## Results for crystals of 5 elements: band gaps

The following table holds band gaps of 9 crystals of 5 elements, as computed with HSE06@PBE in GPAW. We take structures that were relaxed beforehand with r2SCAN, not with the method of these calculations. Mean atomic mass needs no calculation. The formula fixes it.

| crystal | structure | band gap (eV) | mean atomic mass (u) |
|---|---|---|---|
| KPH2SeO3 | Cm | 5.1 | 25 |
| ZrSi4Ge2SnO16 | Cm | 4.5 | 30 |
| BaSr3Ca2Mo2O12 | P-4m2 | 3.9 | 43 |
| ZnAg2SiSO3 | Pc | 2.1 | 49 |
| CsRbLiInCl6 | R3m | 4.7 | 55 |
| BaSr2Sn4PbO12 | I4/mmm | 3.0 | 59 |
| CsRb3Ag2Bi2F12 | P-4m2 | 4.1 | 63 |
| NaLiTaNbSe6 | Cm | 1.8 | 78 |
| MgZnCdHg3Te6 | P1 | 0.9 | 131 |

The table shows the band gap mostly running against the mean atomic mass: higher mean atomic mass, smaller band gap. CsRb3Ag2Bi2F12 and ZnAg2SiSO3 do not fit the tendency. With the higher mean atomic mass (63 u against 49 u), CsRb3Ag2Bi2F12 still has the larger band gap (4.1 eV against 2.1 eV). These results do not settle whether all the crystals can be made. A few of them exist only on paper.